Table: effective electron mass and band gap of crystals of space group Pm

Entries: 8 crystals of space group Pm. Columns: effective electron mass and band gap, as calculated with LDA in CP2K 2026.2. The crystal structures had been relaxed with r2SCAN before these calculations. Mean atomic mass comes from the formula alone, not from the calculations. Caveat: the calculations say nothing on whether all these crystals can be made, and some are paper crystals only.

| crystal | electron mass (mₑ) | band gap (eV) | mean atomic mass (u) |
|---|---|---|---|
| Y7ScO12 | 0.7 | 2.629 | 43 |
| AlGa2BN4 | 0.4 | 2.549 | 29 |
| Sc3Al3B2N8 | 0.5 | 2.037 | 22 |
| Sc3Ga3In2N8 | 0.2 | 1.328 | 43 |
| Mg5ZnTeSe3S2 | 0.2 | 1.270 | 51 |
| Al3Ga2In3N8 | 0.2 | 1.169 | 42 |
| AlGaIn2N4 | 0.1 | 0.692 | 48 |
| Ga3In2B3N8 | 0.3 | 0.573 | 36 |

- The effective electron mass ranges from 0.1 mₑ for AlGaIn2N4 to 0.7 mₑ for Y7ScO12.
- As a rule, though not without exceptions, a crystal with a larger effective electron mass also has a larger band gap.
- Not every pair follows this. For Ga3In2B3N8 the effective electron mass is 0.3 mₑ, for Sc3Ga3In2N8 it is 0.2 mₑ, yet the band gap of Ga3In2B3N8, at 0.573 eV, is smaller than the 1.328 eV of Sc3Ga3In2N8.
- Of the entries, 4 contain indium. Their effective electron mass averages 0.2 mₑ, that of the others 0.5 mₑ.